Maximum zone-centre phonon frequency without LO shift and volume per atom in crystals of three elements, computed values

The table lists 8 crystals of three elements. For each one it gives the maximum zone-centre phonon frequency without LO shift and volume per atom. All values were calculated with PBE in the unnamed code.

```
crystal          max. phonon at Γ, no LO shift (cm⁻¹)  volume per atom (Å³)
HgPbTe2 (R3m)                                   122.2                 42.55
Hf3C3N8 (Imm2)                                 1274.3                 10.39
SnSO5 (Pnma)                                   1214.4                 15.60
CoIrSi2 (P2_1)                                  402.6                 12.31
Si2Ge2Sn (R3m)                                  369.7                 24.74
CrAgSe2 (R3m)                                   264.4                 21.45
Mg2ZnO3 (P-3m1)                                 595.8                  9.80
MgAl2As2 (R-3m)                                 409.9                 21.92
```

The volume per atom is largest for HgPbTe2 (42.55 Å³) and smallest for Mg2ZnO3 (9.80 Å³). As a rule, a higher maximum zone-centre phonon frequency without LO shift comes with a smaller volume per atom. There may be exceptions. The trend is not strict. For Hf3C3N8 the maximum zone-centre phonon frequency without LO shift is 1274.3 cm⁻¹, for Mg2ZnO3 it is 595.8 cm⁻¹. So Hf3C3N8 has the higher maximum zone-centre phonon frequency without LO shift. But the volume per atom of Hf3C3N8 (10.39 Å³) is larger than that of Mg2ZnO3 (9.80 Å³).